For each of 12 crystals that contain oxygen, the table gives mean nearest-neighbour distance, density and minimum direct gap. The values come from calculations with AM05, carried out in Quantum ESPRESSO.

```
crystal           structure  mean nearest-neighbour distance (Å)  density (g/cm³)  minimum direct gap (eV)
HfGeO4                P-4m2                                1.931             8.36                      1.3
PbZrO3                 P4mm                                2.131             7.91                      2.7
SrHfO3               I4/mcm                                2.179             7.67                      4.2
HfTiO4              P-42_1m                                1.967             7.07                      2.5
Ba2ZrSnO6             Fm-3m                                2.243             6.73                      4.1
MgTa2SnO8              Amm2                                1.922             6.34                      2.4
MgRh2O4              spinel                                2.023             6.26                      1.0
BaTiO3                 P4mm                                2.083             6.00                      2.3
SrTiO3               I4/mcm                                2.091             5.14                      2.0
SrTiO3                 P4mm                                2.069             5.12                      2.3
CaSiO3     cubic perovskite                                1.938             4.20                      4.9
NaAlO2                 R-3m                                2.049             3.53                      4.8
```

The largest mean nearest-neighbour distance in the table belongs to Ba2ZrSnO6 (2.243 Å), the smallest mean nearest-neighbour distance to MgTa2SnO8 (1.922 Å). Sorting the entries by minimum direct gap does not bring the mean nearest-neighbour distance into any clear order.